### Crystals of space group P1 and their calculated bulk modulus, transverse speed of sound, Young's modulus and formation energy

The table below lists the bulk modulus, transverse speed of sound, Young's modulus and formation energy of 20 crystals of space group P1. All values were calculated with PET-OMAD-S in UPET.

| crystal | bulk modulus (GPa) | transverse speed of sound (km/s) | Young's modulus (GPa) | formation energy (eV/atom) |
|---|---|---|---|---|
| Cu2Au3Sn | 121.6 | 1.13 | 52 | -0.034 |
| Te5Se | 26.9 | 1.35 | 31 | -0.004 |
| GePbBi2Te5 | 29.4 | 1.45 | 40 | -0.171 |
| Pd4Te3Se4S | 86.7 | 1.70 | 62 | -0.276 |
| Ga2CuAgSe4 | 59.2 | 1.83 | 51 | -0.378 |
| AlAgSiTe3Se | 32.5 | 1.89 | 47 | -0.256 |
| Mg4Te2SeS | 40.5 | 1.95 | 35 | -1.046 |
| Zn4Cd6Te3SeS6 | 56.2 | 1.99 | 56 | -0.573 |
| Cu3AgGe2S6 | 77.2 | 2.28 | 66 | -0.328 |
| Ga4In2Sb3AsP2 | 55.2 | 2.33 | 74 | -0.188 |
| Cd2SiGeAs3P | 65.2 | 2.45 | 80 | -0.094 |
| AlGaIn8As4P6 | 62.0 | 2.45 | 77 | -0.235 |
| Ga4In2SbAs3P2 | 60.6 | 2.47 | 81 | -0.248 |
| TaNbSb2 | 140.3 | 2.51 | 170 | -0.126 |
| AlGa10SbP12 | 73.1 | 2.59 | 73 | -0.320 |
| Ga5InAs2P4 | 70.2 | 2.87 | 98 | -0.332 |
| Al5GaIn6As2P10 | 70.5 | 2.89 | 87 | -0.347 |
| Al3Ga2InAs3P3 | 70.4 | 2.99 | 93 | -0.384 |
| Cd4Si2GeSnN8 | 155.5 | 3.26 | 180 | -0.317 |
| Si8GeSn | 78.8 | 3.68 | 111 | 0.043 |

Looking down the table, one sees that the transverse speed of sound mostly follows the Young's modulus: crystals with a higher Young's modulus usually have a higher transverse speed of sound. The trend does not hold for Cu2Au3Sn and Mg4Te2SeS. Although Cu2Au3Sn has the higher Young's modulus of the two (52 GPa against 35 GPa), its transverse speed of sound is lower than that of Mg4Te2SeS (1.13 km/s against 1.95 km/s). Here, too, the tendency does not hold for Cd2SiGeAs3P compared with AlGa10SbP12. With 80 GPa, Cd2SiGeAs3P has the higher Young's modulus of the two (against 73 GPa for AlGa10SbP12), but its transverse speed of sound, 2.45 km/s, is lower than that of AlGa10SbP12, 2.59 km/s.